# Worked example on sheets that contain indium: ionisation energy, electron affinity and minimum direct gap

For this exercise, the ionisation energy, electron affinity and minimum direct gap of 6 sheets that contain indium were calculated with LDA, using ABINIT, and collected in the table below. We took the crystal structures as previously relaxed with PBE.

| crystal | ionisation energy (eV) | electron affinity (eV) | minimum direct gap (eV) |
|---|---|---|---|
| InCl | 5.5 | 2.9 | 2.67 |
| InBr | 5.3 | 3.0 | 2.30 |
| InI | 5.2 | 3.1 | 2.04 |
| InS | 6.5 | 5.0 | 1.59 |
| InSe | 6.2 | 4.9 | 1.32 |
| InTe | 5.7 | 4.5 | 1.26 |

The table showed a tendency for the minimum direct gap to be smaller in crystals whose electron affinity was larger. One exception was InS. Its electron affinity of 5.0 eV was larger than the 4.5 eV of InTe, but its minimum direct gap of 1.59 eV was larger than the 1.26 eV of InTe.